## Table of mean nearest-neighbour distance and band gap for crystals with the rock-salt structure that contain chlorine

For 6 crystals with the rock-salt structure that contain chlorine, the mean nearest-neighbour distance and band gap were calculated with WC in SIESTA 5.4.2 and are given in the table. The mean atomic mass column follows directly from the formula, not from the calculations.

| crystal | mean nearest-neighbour distance (Å) | mean atomic mass (u) | band gap (eV) |
|---|---|---|---|
| AgCl | 2.7382 | 71.7 | 0.94 |
| TlCl | 3.1492 | 119.9 | 2.11 |
| NaCl | 2.8139 | 29.2 | 5.09 |
| CsCl | 3.4448 | 84.2 | 5.13 |
| KCl | 3.1189 | 37.3 | 5.29 |
| LiCl | 2.5402 | 21.2 | 6.50 |

The largest mean nearest-neighbour distance in the table is found for CsCl (3.4448 Å), the smallest for LiCl (2.5402 Å). Crystals with a higher mean atomic mass tend to have a larger mean nearest-neighbour distance as well. AgCl does not follow this tendency. Compared with NaCl, it has the higher mean atomic mass (71.7 u against 29.2 u), but the smaller mean nearest-neighbour distance (2.7382 Å against 2.8139 Å). In the series LiCl 2.5402 Å, NaCl 2.8139 Å, KCl 3.1189 Å, one element moves down its group at each step, and the mean nearest-neighbour distance rises each time.